The Debye temperature, elastic constant C13, elastic constant C44 and band gap of crystals that contain aluminium

For 11 crystals that contain aluminium, the table gives the Debye temperature, elastic constant C13, elastic constant C44 and band gap as calculated with LDA in SIESTA.

```
crystal             elastic Debye temperature (K)  C13 (GPa)  C44 (GPa)  band gap (eV)
Al2PN (P3m1)                                  616      67.91      49.80            0.0
Al3Co2 (P-3m1)                                588      79.70      86.46            0.0
Al2NiCu (P4/mmm)                              523     150.34     133.92            0.0
AlIn2N3 (I-4m2)                               459     134.38      94.42            0.7
Al6Ni2Ru (P-3m1)                              440      95.74      50.01            0.0
AlGaS3 (R-3)                                  433      59.73      32.65            1.6
Al2SbAs (P-4m2)                               331      48.34      45.10            0.7
Zn2AlAgS4 (I-42m)                             317      70.86      36.57            2.0
GaAlSb2 (P-4m2)                               275      41.04      40.23            0.5
LiAl2AgSe4 (I-4)                              235      46.37      24.13            2.2
AlCd2AgTe4 (I-42m)                            175      44.67      21.79            1.0
```

- At the extremes of elastic constant C44 stand Al2NiCu with 133.92 GPa and AlCd2AgTe4 with 21.79 GPa.
- A higher elastic constant C13 mostly goes with a higher elastic constant C44.
- An exception is AlGaS3: its elastic constant C13 is higher than that of GaAlSb2 (59.73 GPa against 41.04 GPa), yet its elastic constant C44 is lower (32.65 GPa against 40.23 GPa).